Below are 11 crystals that contain iron. For each, band gap and maximum atomic spin moment were computed with HSE06 in VASP 6.6.1. r2SCAN was used for the relaxation that preceded these calculations.

| crystal | structure | band gap (eV) | max. spin moment of an atom (μB) |
|---|---|---|---|
| RbFeF4 | P4/mmm | 4.77 | 4.316 |
| TaFeO4 | Cmmm | 2.59 | 4.257 |
| MgFe4NiO8 | R3m | 2.40 | 4.234 |
| AlFeO3 | R3c | 3.12 | 4.222 |
| Li3Fe3PtO8 | R-3m | 2.44 | 4.199 |
| Ca2Fe2BrClO4 | Cm | 2.82 | 4.179 |
| LiHf2FeO6 | Amm2 | 2.58 | 4.139 |
| NaHf2FeO6 | Amm2 | 2.60 | 4.133 |
| Al2FeRuO6 | C2/m | 0.00 | 3.762 |
| FeCu2SnSe4 | I-42m | 1.01 | 3.504 |
| GaFeCo2 | Heusler | 0.00 | 3.089 |

RbFeF4 has the largest maximum atomic spin moment in the table, 4.316 μB. GaFeCo2 has the smallest maximum atomic spin moment, 3.089 μB. Where the band gap is larger, the maximum atomic spin moment is mostly larger too. Exceptions exist. Take NaHf2FeO6: its band gap, 2.60 eV, is larger than that of MgFe4NiO8, 2.40 eV. Yet its maximum atomic spin moment, 4.133 μB, is smaller than that of MgFe4NiO8, 4.234 μB. The 8 crystals that contain oxygen have a mean maximum atomic spin moment of 4.141 μB. The others average 3.636 μB.